## Table of electron affinity and band gap for single layers

Here we collect 11 single layers and list their electron affinity and band gap. All values were calculated with rVV10, using Quantum ESPRESSO. Keep in mind that the structures were not relaxed with the same method: the relaxation was done with PBE+D3(BJ).

```
crystal   electron affinity (eV)  band gap (eV)
PbI2                        3.96          2.437
WMoS4                       4.15          1.794
WS2                         3.87          1.944
GaSe                        4.05          1.931
ZrP2H2O6                    2.29          4.343
SnS2                        5.35          1.505
MgCl2                       2.34          5.964
MoS2                        4.27          1.790
PtS2                        4.71          1.801
HfSeS                       5.04          0.781
ZrHfO4                      3.52          4.481
```

A larger electron affinity usually goes with a smaller band gap in this table. This is a tendency, and it has exceptions. A counterexample is PbI2, which has a larger electron affinity than WS2 (3.96 eV against 3.87 eV) and still a band gap that is larger (2.437 eV against 1.944 eV).

The electron affinity runs from 2.29 eV for ZrP2H2O6 up to 5.35 eV for SnS2. If we split the table, the 6 crystals that contain sulfur average 4.56 eV in electron affinity, and the rest average 3.23 eV.